### A look at work function, surface energy and band gap in films that contain arsenic

The table below gathers 15 films that contain arsenic and gives their work function, surface energy and band gap, all calculated with PBEsol in VASP 6.6.1.

```
crystal           crystal structure    film  work function (eV)  surface energy (J/m²)  band gap (eV)
AlInAs2(10-10)                P-3m1   6.7 Å               5.062                  0.600          0.000
In3As2N(100)                  I-4m2   6.1 Å               4.643                  0.645          0.000
Ga3SbAsP(010)                  Imm2   6.1 Å               4.786                  0.689          0.000
SrAg2As2(100)                P4/nmm   4.4 Å               4.075                  0.709          0.000
LiMnAs(100)                  P4/nmm   5.7 Å               3.336                  0.824          0.000
PtAs2(001)                     C2/m  11.0 Å               4.672                  0.825          0.000
EuAl2GaAs(11-20)               P3m1   4.2 Å               3.749                  0.848          0.000
Al5SbAs2P2(010)                Imm2   6.0 Å               5.004                  0.853          0.000
SrNi2As2(101)                I4/mmm  11.4 Å               4.494                  0.913          0.000
Ca4As2O(100)                 I4/mmm  11.2 Å               2.947                  0.981          0.000
CaCoNiAs2(100)                I-4m2   4.0 Å               4.653                  1.032          0.000
SrMnCuAs2(100)                I-4m2   6.0 Å               3.858                  1.152          0.000
NiAs(010)                    Cmc2_1   5.4 Å               4.770                  1.188          0.000
NiRhAs(100)                  P4/nmm  12.4 Å               4.932                  1.767          0.000
Ta2AsP(010)                    Imm2   8.5 Å               4.774                  2.877          0.000
```

Comparing the surface energy with the work function reveals no obvious pattern among these crystals. Averaged over the 3 crystals that contain phosphorus, the surface energy comes to 1.473 J/m². The remaining crystals average 0.957 J/m².

AlInAs2(10-10) has the lowest surface energy in the table (0.600 J/m²), and Ta2AsP(010) the highest (2.877 J/m²). Although LiMnAs(100) and PtAs2(001) share almost the same surface energy, namely 0.824 J/m² and 0.825 J/m², they differ markedly in work function, with 3.336 eV and 4.672 eV.